### Results for crystals of three elements: density and volume per atom

This entry records the density and volume per atom of 8 crystals of three elements. The values came from LDA calculations run in SIESTA 5.4.2. The mean atomic mass in the table was not calculated in these runs. It follows from the formula.

```
crystal            density (g/cm³)  volume per atom (Å³)  mean atomic mass (u)
CdPbO3 (R-3)                   9.0                13.637                 73.52
Mn2ZnAu (P4/mmm)              11.3                13.708                 93.06
LiIr2Sn (Heusler)             14.7                14.384                127.52
HfVW (Imma)                   14.0                16.356                137.76
Zr2InN (P6_3/mmc)              7.7                16.754                 77.82
HfSiO4 (P321)                  3.8                19.657                 45.10
Sn2SeS (Pmc2_1)                5.9                24.677                 87.11
Ba2PbP2 (Cmc2_1)               6.0                30.252                108.76
```

In most cases, a crystal with a higher mean atomic mass also showed a higher density. Against this tendency, the density of Sn2SeS (5.9 g/cm³) was lower than that of CdPbO3 (9.0 g/cm³), even though Sn2SeS had the higher mean atomic mass (87.11 u against 73.52 u). Density is mean atomic mass divided by volume per atom. The atoms of Sn2SeS were heavier than those of CdPbO3, but they also occupied more space, 24.677 Å³ against 13.637 Å³. The larger volume made Sn2SeS the less dense crystal.

Volumes from LDA tend to be slightly smaller than measured ones. The densities were therefore expected to be slightly high.